**Calculated density, volume per atom and band gap of crystals that contain tellurium**

Using WC as implemented in SIESTA 5.4.2, we computed the density, volume per atom and band gap of 15 crystals that contain tellurium. The table below summarizes these values. The mean atomic mass in the table is not a calculated result, but follows directly from the chemical formula.

```
crystal	structure	density (g/cm³)	volume per atom (Å³)	band gap (eV)	mean atomic mass (u)
MgTe	wurtzite	3.75	33.629	2.53	76
Mg3ZnTe4	P-43m	4.20	32.075	2.06	81
MgZnTeSe	Pmm2	4.38	28.105	1.31	74
MgZnCdTe3	P3m1	5.01	32.309	1.12	97
MgHgTe2	P-4m2	5.80	34.348	0.75	120
Ge4SnTe4S	R3m	5.94	26.615	0.50	95
HgPbTeSe	P3m1	7.21	35.370	0.33	154
GaTlTeSe	Ima2	7.12	28.039	0.29	120
AgInTe2	R3m	5.83	34.050	0.00	119
MoTeS	F-43m	6.46	21.914	0.00	85
Hg3Te2Se	I-4m2	7.71	33.606	0.00	156
Zn3Te2S	P-3m1	6.45	20.739	0.00	81
Al2GaInTe3Se	Immm	5.79	25.105	0.00	88
AsTe2I	Pmma	6.02	31.525	0.00	114
HgPb2Te3	P-3m1	8.76	31.514	0.00	166
```

For the 5 crystals that contain magnesium, the mean band gap comes to 1.55 eV, against 0.11 eV for all others. There is a broad tendency for the density to be lower in crystals whose band gap is larger. An exception is HgPbTeSe: its band gap is larger than that of AgInTe2 (0.33 eV against 0.00 eV), yet its density is higher (7.21 g/cm³ against 5.83 g/cm³). Another case that runs against the trend involves GaTlTeSe and Al2GaInTe3Se. Although the band gap of GaTlTeSe is larger (0.29 eV versus 0.00 eV), its density (7.12 g/cm³) is higher than that of Al2GaInTe3Se (5.79 g/cm³).

It should be kept in mind that the calculations say nothing about whether each of these crystals can actually be made, and some are known only on paper.